## Calculated effective electron mass and minimum direct gap of crystals that contain hafnium

For 13 crystals that contain hafnium, the effective electron mass and minimum direct gap are given in the following table. The values were obtained from calculations with SCAN in VASP 6.6.1. Before these calculations, the crystal structures had been relaxed with r2SCAN.

| crystal | electron mass (mₑ) | minimum direct gap (eV) |
|---|---|---|
| LuHf2TaO8 (I-4) | 1.86 | 4.39 |
| Hf2SiGeO8 (I-4) | 1.39 | 5.27 |
| HfGeO4 (R-3m) | 0.68 | 5.00 |
| Hf3Si6Ge3N16 (P1) | 0.48 | 3.36 |
| ZrHfGe2O6 (Amm2) | 0.56 | 3.35 |
| YHf2TaO8 (I-4) | 1.88 | 4.42 |
| HfSnS4 (Imma) | 0.24 | 0.74 |
| Hf3SnO8 (P-4m2) | 0.46 | 3.26 |
| ZrHf3O8 (Amm2) | 0.93 | 5.02 |
| Zr3HfO8 (Amm2) | 0.87 | 4.76 |
| Sr3Hf2SnO9 (P4/mmm) | 0.43 | 4.04 |
| MgHfAl2O6 (R32) | 0.54 | 4.34 |
| ZrHfGe2O8 (Pm) | 0.78 | 4.56 |

For YHf2TaO8, the effective electron mass is largest in the table, at 1.88 mₑ. For HfSnS4, it is smallest, at 0.24 mₑ. When the crystals are compared in pairs, the one with the larger effective electron mass usually also has the larger minimum direct gap. Not all crystals follow the trend, as LuHf2TaO8 and HfGeO4 show. The effective electron mass is larger for LuHf2TaO8 (1.86 mₑ versus 0.68 mₑ), but the minimum direct gap of LuHf2TaO8, 4.39 eV, is smaller than that of HfGeO4, 5.00 eV. The table can be split into the 3 crystals that contain tin and the rest. The mean effective electron mass is 0.38 mₑ for the first group and 1.00 mₑ for the second.